## Results for films that contain gallium, minimum direct gap, surface energy and electron affinity

Below you'll find minimum direct gap, surface energy and electron affinity of 9 films that contain gallium, as calculated with PBE in the unnamed code.

| crystal | crystal structure | film | minimum direct gap (eV) | surface energy (J/m²) | electron affinity (eV) |
|---|---|---|---|---|---|
| Ga4SbAsP2(11-20) | R3m | 6.1 Å | 0.41 | 0.561 | 4.734 |
| Ga5As4P(11-20) | R3m | 6.0 Å | 0.65 | 0.623 | 4.707 |
| Ga3SbAs2(11-20) | P3m1 | 6.3 Å | 0.54 | 0.502 | 4.577 |
| Al2Ga2SbAs3(11-20) | R3m | 8.3 Å | 1.25 | 0.536 | 4.007 |
| Ga5As2P3(11-20) | R3m | 7.9 Å | 1.57 | 0.638 | 3.998 |
| AlGa5N6(10-10) | P31m | 14.4 Å | 1.94 | 1.649 | 3.961 |
| GaInAsP(010) | Cm | 8.2 Å | 1.30 | 0.424 | 3.894 |
| AlGaBAs3(11-20) | P3m1 | 3.8 Å | 1.61 | 0.369 | 3.872 |
| Al2Ga3SbAs4(010) | Imm2 | 4.1 Å | 1.14 | 0.455 | 3.799 |

Mostly, the crystals with a larger minimum direct gap show a smaller electron affinity. Against the tendency, Ga5As2P3(11-20) and Al2Ga3SbAs4(010) stand the other way round in electron affinity: Ga5As2P3(11-20) has the larger minimum direct gap (1.57 eV vs. 1.14 eV), but an electron affinity of 3.998 eV, which is larger than 3.799 eV.

Mean minimum direct gap: 1.48 eV for the 4 crystals that contain aluminium, 0.89 eV for all the others. AlGa5N6(10-10) has the largest minimum direct gap here (1.94 eV), and Ga4SbAsP2(11-20) the smallest (0.41 eV).